# Density and volume per atom of crystals of space group R3m

This table holds calculated density and volume per atom for 12 crystals of space group R3m. The method was LDA, and the program was CP2K. The mean atomic mass column follows directly from each formula.

\begin{tabular}{lrrr}
\hline
crystal & mean atomic mass (u) & density (g/cm³) & volume per atom (Å³) \\
\hline
Mn3PO7 & 27.98 & 4.176 & 11.13 \\
Al2TeSe2 & 67.90 & 4.994 & 22.58 \\
Ga2In2As3P & 78.10 & 5.350 & 24.24 \\
In5As4P & 90.48 & 5.550 & 27.07 \\
In4SbAs2P & 95.23 & 5.568 & 28.40 \\
SiPbAs2 & 96.28 & 5.755 & 27.78 \\
Cd4HgSe2S3 & 90.44 & 5.835 & 25.74 \\
ScSb3Te4Se2 & 107.86 & 6.225 & 28.77 \\
YGaGe2Te5 & 104.65 & 6.254 & 27.79 \\
Ge4SnTe4Se & 99.86 & 6.381 & 25.98 \\
GeSnSb2Te5 & 119.21 & 6.505 & 30.43 \\
Bi2Se3 & 130.97 & 7.832 & 27.77 \\
\hline
\end{tabular}

At the ends of the volume per atom range stand Mn3PO7, with 11.13 Å³, and GeSnSb2Te5, with 30.43 Å³. As a rule, though not in every case, the crystals with a larger volume per atom also have a higher mean atomic mass. The tendency fails for In4SbAs2P and Bi2Se3: volume per atom 28.40 Å³ against 27.77 Å³, mean atomic mass 95.23 u against 130.97 u. The crystal with the larger volume per atom, In4SbAs2P, has the lower mean atomic mass.